**Maximum atomic spin moment and maximum gap near the Fermi level for a set of point defects in crystals that contain oxygen**

The values of maximum atomic spin moment and maximum gap near the Fermi level in this table are calculated, not measured. They come from PBE0 runs in the unnamed plane-wave code for 6 point defects in crystals that contain oxygen. HSE06 was used for the preceding structure relaxation.

```
crystal   crystal structure                                    defect  max. spin moment of an atom (μB)  max. gap near the Fermi level (eV)
Bi2SeO2              I4/mmm                Fe-doped, cell of 25 atoms                              4.02                                1.75
MgAl2O4                Cmcm                 P-doped, cell of 70 atoms                              0.41                                3.19
AuO                  P2_1/c                 N-doped, cell of 32 atoms                              0.66                                1.60
Sr4SnO6                R-3c                Bi-doped, cell of 44 atoms                              0.15                                1.94
InGaZnO4                R3m                Mn-doped, cell of 28 atoms                              4.28                                2.40
Y2O3                   Ia-3  far pair of Au dopants, cell of 40 atoms                              0.93                                2.48
```

P-doped MgAl2O4 has the largest maximum gap near the Fermi level in the table, at 3.19 eV. N-doped AuO has the smallest, at 1.60 eV. In this set, the maximum atomic spin moment does not follow the maximum gap near the Fermi level in any clear way.